### Computed values for crystals of space group I-4m2 that contain oxygen: elastic constant C44, minimum optical phonon frequency and Young's modulus

These are my MACE-MPA-0 results from MACE 0.3.16 for 9 crystals of space group I-4m2 that contain oxygen, listing the elastic constant C44, minimum optical phonon frequency and Young's modulus of each.

| crystal | C44 (GPa) | min. optical phonon at Γ (cm⁻¹) | Young's modulus (GPa) |
|---|---|---|---|
| TiTaO4 | 34.1 | 63.91 | 58 |
| GdV2BiO8 | 33.6 | 75.23 | 95 |
| HfNbO4 | 30.6 | 77.09 | 113 |
| LaTaGe2O8 | 56.1 | 83.62 | 170 |
| LaTi2TaO8 | 0.5 | 92.37 | 72 |
| LuScAs2O8 | 70.4 | 110.90 | 169 |
| ZrNbGe2O8 | 67.7 | 115.66 | 200 |
| HfSi2PbO8 | 71.3 | 117.58 | 202 |
| Li2NiAuO4 | 69.0 | 138.71 | 156 |

The elastic constant C44 ranges from 0.5 GPa for LaTi2TaO8 up to 71.3 GPa for HfSi2PbO8. In general, the elastic constant C44 and the Young's modulus go up together here. Where the elastic constant C44 is higher, the Young's modulus tends to be higher too. I'd point to TiTaO4 and HfNbO4 as one exception. The elastic constant C44 is 34.1 GPa for TiTaO4 and 30.6 GPa for HfNbO4, while the Young's modulus is 58 GPa for TiTaO4 and 113 GPa for HfNbO4, so the Young's modulus of TiTaO4 is lower despite its higher elastic constant C44. Averaged over the 3 crystals that contain tantalum, the elastic constant C44 is 30.2 GPa. For the rest it is 57.1 GPa.